## Results of a calculation of longitudinal speed of sound, Debye temperature and shear modulus for crystals of space group C2

The following table gives calculated values of longitudinal speed of sound, Debye temperature and shear modulus for 8 crystals of space group C2. The calculations were carried out in MACE at the MACE-MPA-0 level. The column giving the mean atomic mass is determined by the formula of each crystal rather than by the calculations.

```
crystal	longitudinal speed of sound (km/s)	mean atomic mass (u)	elastic Debye temperature (K)	shear modulus (GPa)
Ta3NbP4	6.12	95	468	126.84
Pd5PtC2	4.10	94	241	33.33
LaLuTa2O8	5.12	67	377	60.61
Al8CoCu3	6.09	39	411	39.93
Si3Se2O4	5.92	34	392	29.76
WSi3O8	3.23	33	266	14.02
ScGaSi2O7	7.98	26	628	67.87
Mg3ZnSi4O12	7.10	22	600	53.84
```

As a rule, though not without exceptions, the crystals with a higher Debye temperature are also those with a higher longitudinal speed of sound. Not all crystals follow the trend, as WSi3O8 and Pd5PtC2 show. The Debye temperature is higher for WSi3O8 (266 K versus 241 K), but the longitudinal speed of sound of WSi3O8, 3.23 km/s, is lower than that of Pd5PtC2, 4.10 km/s.